**Point defects in crystals that contain carbon, with calculated maximum shift of a host atom, outward shift of the neighbours and density of states near the Fermi level**

Values of maximum shift of a host atom, outward shift of the neighbours and density of states near the Fermi level for 11 point defects in crystals that contain carbon. They were calculated in Quantum ESPRESSO with PBE.

| crystal | crystal structure | defect | max. shift of a host atom (Å) | mean outward shift of neighbours (Å) | DOS within 0.4 eV of the Fermi level (states/eV per atom) |
|---|---|---|---|---|---|
| HfNbCN | R3m | C-on-N antisite, cell of 28 atoms | 0.048 | -0.031 | 0.31 |
| TiTaCN | P4/mmm | C-on-N antisite, cell of 32 atoms | 0.038 | -0.030 | 0.35 |
| Ti4GaBiC2 | P-6m2 | Ga vacancy, cell of 31 atoms | 0.083 | 0.006 | 0.62 |
| NbMoCN | P3m1 | N-on-C antisite, cell of 36 atoms | 0.015 | 0.009 | 0.35 |
| TiMoC2 | R-3m | Mo-on-Ti antisite, cell of 28 atoms | 0.041 | 0.012 | 0.38 |
| Hf5CN4 | R-3m | N vacancy (site 2 of 2), cell of 29 atoms | 0.074 | 0.052 | 0.29 |
| Zr3CN2 | P-3m1 | N vacancy, cell of 23 atoms | 0.060 | 0.056 | 0.31 |
| ZrHf2CN2 | I4/mmm | N vacancy, cell of 29 atoms | 0.086 | 0.064 | 0.25 |
| Ti3CN2 | P-3m1 | N vacancy, cell of 23 atoms | 0.072 | 0.066 | 0.38 |
| Zr2CN | P-3m1 | Zr vacancy (next to 6 C), cell of 35 atoms | 0.131 | 0.126 | 0.30 |
| ZrSiC2 | Pmc2_1 | C-on-Si antisite, cell of 32 atoms | 0.618 | 0.247 | 0.06 |

There is a tendency here. Crystals with a larger outward shift of the neighbours usually have a larger maximum shift of a host atom. The N-on-C antisite in NbMoCN goes against this: its outward shift of the neighbours is larger than that of the C-on-N antisite in HfNbCN (0.009 Å against -0.031 Å), yet its maximum shift of a host atom is smaller (0.015 Å against 0.048 Å). Maximum shift of a host atom ranges from 0.015 Å for the N-on-C antisite in NbMoCN to 0.618 Å for the C-on-Si antisite in ZrSiC2.